The following table holds the minimum direct gaps of 8 crystals of four elements. The values come from calculations in VASP 6.6.1 with r2SCAN0. Structural relaxation was done in advance, with LDA. The mean atomic mass follows from the chemical formula and is not a result of the calculations.

| crystal | structure | minimum direct gap (eV) | mean atomic mass (u) |
|---|---|---|---|
| HfTiPb2O6 | P4mm | 4.20 | 73.7 |
| TiSnPb2O6 | P4mm | 4.28 | 67.7 |
| HfTiPb2O6 | Pmm2 | 4.64 | 73.7 |
| ZrTiPb2O6 | I4mm | 4.99 | 64.9 |
| Ba2ZrTiO6 | Fm-3m | 5.06 | 51.0 |
| La2ScAlO6 | P4/mmm | 5.47 | 44.6 |
| Li2TaNbO6 | C2/m | 6.27 | 38.4 |
| Mg2ZrGeO6 | R3 | 7.20 | 30.8 |

In most cases, a higher mean atomic mass goes with a smaller minimum direct gap. The tendency does not hold for HfTiPb2O6 (Pmm2) compared with TiSnPb2O6. Although the mean atomic mass of HfTiPb2O6 (Pmm2) is higher, at 73.7 u against 67.7 u, its minimum direct gap of 4.64 eV is larger than the 4.28 eV of TiSnPb2O6. Of all entries, Mg2ZrGeO6 has the largest minimum direct gap (7.20 eV) and HfTiPb2O6 (P4mm) the smallest minimum direct gap (4.20 eV).

These results do not establish that all listed crystals can be made, and some of them are known only on paper.